The following values of change in volume per atom, distance to the site's neighbours and density of states near the Fermi level were computed for 9 point defects in crystals that contain platinum. All calculations were performed with PBE+D3(BJ) in VASP.

```
crystal     crystal structure                                                               defect  change in volume (%)  mean distance to neighbours (Å)  DOS within 0.4 eV of the Fermi level (states/eV per atom)
PtSe2               CdI2 type  P-doped, +1.6% biaxial strain in the (0001) plane, cell of 27 atoms                 -0.66                             2.42                                                       0.24
Pt2Se3S                  P3m1                                           Sb-doped, cell of 24 atoms                  2.69                             2.65                                                       0.25
Pt2SnSe6                P-3m1                                           Sb-doped, cell of 36 atoms                  0.42                             2.64                                                       0.25
Pt2Te2SeS                  Pm                                                             12.5% As                  0.22                             2.55                                                       0.30
PtTeSe                   P3m1                                           Sb-doped, cell of 27 atoms                 -0.14                             2.66                                                       0.31
Pt2TeSe2S                P3m1                                           Cl-doped, cell of 24 atoms                  1.68                             2.65                                                       0.32
Pt3Te2Se3S               P3m1                                           Bi-doped, cell of 36 atoms                  1.62                             2.74                                                       0.34
PtSnTe4                  P2/m                                           In-doped, cell of 24 atoms                 -0.30                             2.97                                                       0.38
PtTeS                   P-3m1                                           Sb-doped, cell of 24 atoms                 -0.54                             2.68                                                       0.42
```

Of the crystals listed, Sb-doped PtTeS has the highest density of states near the Fermi level (0.42 states/eV per atom), while P-doped PtSe2 has the lowest density of states near the Fermi level (0.24 states/eV per atom). If the crystals are compared pairwise, the one with the larger distance to the site's neighbours mostly also has the higher density of states near the Fermi level. The trend does not hold for Sb-doped Pt2Se3S and Pt2Te2SeS with 12.5% As: although Sb-doped Pt2Se3S has the larger distance to the site's neighbours of the two (2.65 Å against 2.55 Å), its density of states near the Fermi level of 0.25 states/eV per atom is lower than the 0.30 states/eV per atom of Pt2Te2SeS with 12.5% As. With distance to the site's neighbours values of 2.66 Å and 2.68 Å, Sb-doped PtTeSe and Sb-doped PtTeS are nearly matched, but the density of states near the Fermi level of Sb-doped PtTeSe (0.31 states/eV per atom) differs clearly from that of Sb-doped PtTeS (0.42 states/eV per atom). For the 6 crystals that contain tellurium, the density of states near the Fermi level averages 0.34 states/eV per atom. The remaining crystals average 0.25 states/eV per atom.